We calculated the lattice parameter a and band gap for 8 crystals of space group R-3c that contain sulfur with PBEsol in GPAW. The results are given in the table.

| crystal | a (Å) | band gap (eV) |
|---|---|---|
| Al2S3 | 6.031 | 2.4 |
| Lu2S3 | 6.665 | 2.3 |
| LuBS3 | 6.065 | 2.1 |
| CaCS3 | 6.149 | 1.3 |
| ZrCdS3 | 6.608 | 0.9 |
| Mn2S3 | 5.683 | 0.0 |
| NaS3N | 6.763 | 0.0 |
| Fe2S3 | 5.779 | 0.0 |

Comparing the columns for band gap and lattice parameter a revealed no clear tendency in either direction. In this set, the lattice parameter a ranged from 5.683 Å for Mn2S3 to 6.763 Å for NaS3N.

Band gaps calculated with PBEsol are usually smaller than measured ones.